Sheets that contain tellurium: energy above the bulk, density of states near the Fermi level and mean nearest-neighbour distance

Below are energy above the bulk, density of states near the Fermi level and mean nearest-neighbour distance for 11 sheets that contain tellurium. The values were computed with PBE+D3(BJ), using GPAW 26.7.0.

```
crystal              form  energy above the bulk (J/m²)  DOS within 0.2 eV of the Fermi level (states/eV per atom)  mean nearest-neighbour distance (Å)
Cu2TeS           3 layers                          0.89                                                        0.6                               2.3814
Pt2TeS           4 layers                          1.00                                                        0.5                               2.4668
ZrPtTe2Se2       2 layers                          0.62                                                        0.2                               2.6158
V2Mo2Te5Se3  single layer                          0.72                                                        0.5                               2.6201
ZrMoTe2Se2   single layer                          0.49                                                        0.4                               2.6568
TaTeSe           3 layers                          0.65                                                        0.9                               2.6608
Zr2TeSe3     single layer                          0.46                                                        0.2                               2.7170
GaIn2Te4     single layer                          0.36                                                        0.5                               2.7720
ZrTe2        single layer                          0.57                                                        0.3                               2.8921
ZrSnTe4      single layer                          0.45                                                        0.3                               2.9041
In2Te3       single layer                          0.55                                                        0.4                               2.9250
```

Of the crystals listed, In2Te3 has the largest mean nearest-neighbour distance and Cu2TeS the smallest. Energy above the bulk and mean nearest-neighbour distance tend to move in opposite directions: where energy above the bulk is higher, mean nearest-neighbour distance is mostly smaller. The tendency does not hold for In2Te3 and GaIn2Te4. Although the energy above the bulk of In2Te3 (0.55 J/m²) is higher than that of GaIn2Te4 (0.36 J/m²), its mean nearest-neighbour distance (2.9250 Å) is larger than that of GaIn2Te4 (2.7720 Å).